The 19 films with (001) faces in the table were treated with HSE06 in VASP, and their ionisation energy, band gap and electron affinity are given as calculated.

| crystal | crystal structure | film | ionisation energy (eV) | band gap (eV) | electron affinity (eV) |
|---|---|---|---|---|---|
| Li2O(001) | Pnma | 8.7 Å | 4.70 | 3.824 | 0.878 |
| Sr2NF(001) | Fd-3m | 13.2 Å | 2.94 | 1.678 | 1.265 |
| Mg4VO5(001) | I4/m | 8.5 Å | 2.85 | 1.567 | 1.280 |
| Sr5TeSe4(001) | I4/m | 9.4 Å | 5.01 | 3.069 | 1.941 |
| GaBiO3(001) | Pcca | 9.9 Å | 5.16 | 2.916 | 2.248 |
| TlCl(001) | rock salt | 19.0 Å | 6.02 | 3.693 | 2.327 |
| GeN2(001) | Pa-3 | 11.7 Å | 5.53 | 2.453 | 3.077 |
| LaAs2(001) | P2_1/c | 20.3 Å | 3.81 | 0.606 | 3.207 |
| Li9BiSb2(001) | Immm | 6.9 Å | 4.30 | 0.963 | 3.336 |
| SiO2(001) | rutile | 9.4 Å | 7.91 | 4.516 | 3.392 |
| BaTiS4(001) | C2/c | 13.9 Å | 5.81 | 2.318 | 3.492 |
| AgPbAsS3(001) | P2_1/c | 10.8 Å | 5.94 | 2.442 | 3.495 |
| SrSnO3(001) | Pnma | 11.4 Å | 6.98 | 2.933 | 4.051 |
| ZnMoO4(001) | P2/c | 9.7 Å | 8.95 | 4.682 | 4.266 |
| Ta2ZnO6(001) | P4_2/mnm | 9.2 Å | 8.93 | 4.603 | 4.322 |
| AlSiP3(001) | Pnma | 9.1 Å | 5.59 | 0.834 | 4.755 |
| ScVO4(001) | I4_1/a | 13.2 Å | 8.94 | 4.099 | 4.837 |
| ZnGeO3(001) | Pnma | 7.5 Å | 8.08 | 3.173 | 4.911 |
| CuWO4(001) | P2/c | 10.0 Å | 8.75 | 2.983 | 5.763 |

Ordered by ionisation energy, the crystals fall roughly into the same order of band gap. Compared with Li2O(001), AgPbAsS3(001) has a higher ionisation energy (5.94 eV against 4.70 eV) but a smaller band gap (2.442 eV against 3.824 eV), contrary to the trend.

BaTiS4(001) and Sr5TeSe4(001) also break the trend: the ionisation energy of BaTiS4(001) is higher, at 5.81 eV compared with 5.01 eV, yet its band gap is smaller, at 2.318 eV compared with 3.069 eV. At the top of the band gap scale stands ZnMoO4(001) with 4.682 eV, at the bottom LaAs2(001) with 0.606 eV.